## Basal-plane product of resistivity and mean free path, c-axis Drude plasma energy and mean nearest-neighbour distance of crystals that contain tin

Calculations with PBE+D3(BJ) in VASP 6.6.1 gave the basal-plane product of resistivity and mean free path, c-axis Drude plasma energy and mean nearest-neighbour distance of 6 crystals that contain tin, which are listed in the table. Mean atomic masses were taken from the formulas, not from the calculations.

```
crystal   structure  mean atomic mass (u)  basal-plane product of resistivity and mean free path (×10⁻¹⁶ Ω m²)  c-axis Drude plasma energy (eV)  mean nearest-neighbour distance (Å)
PtSnSe4       P-3m1                 104.9                                                                 93.0                              1.7                                2.631
WSnSe4        P-6m2                 103.1                                                                 30.6                              0.8                                2.643
TaSnSe4       P-6m2                 102.6                                                                 21.9                              2.0                                2.675
TaSnSe4       P-3m1                 102.6                                                                 18.5                              0.6                                2.656
WSnSe2S2      P-6m2                  87.4                                                                 13.4                              0.2                                2.609
NbSnSeS3       P3m1                  64.5                                                                 19.8                              1.5                                2.559
```

A larger basal-plane product of resistivity and mean free path tended to go with a higher mean atomic mass in this table. Not every pair followed it. NbSnSeS3 had a larger basal-plane product of resistivity and mean free path than TaSnSe4 (P-3m1) (19.8 ×10⁻¹⁶ Ω m² against 18.5 ×10⁻¹⁶ Ω m²), but a mean atomic mass of 64.5 u, which was lower than the 102.6 u of TaSnSe4 (P-3m1). PtSnSe4 came out with the largest basal-plane product of resistivity and mean free path (93.0 ×10⁻¹⁶ Ω m²), while WSnSe2S2 had the smallest (13.4 ×10⁻¹⁶ Ω m²).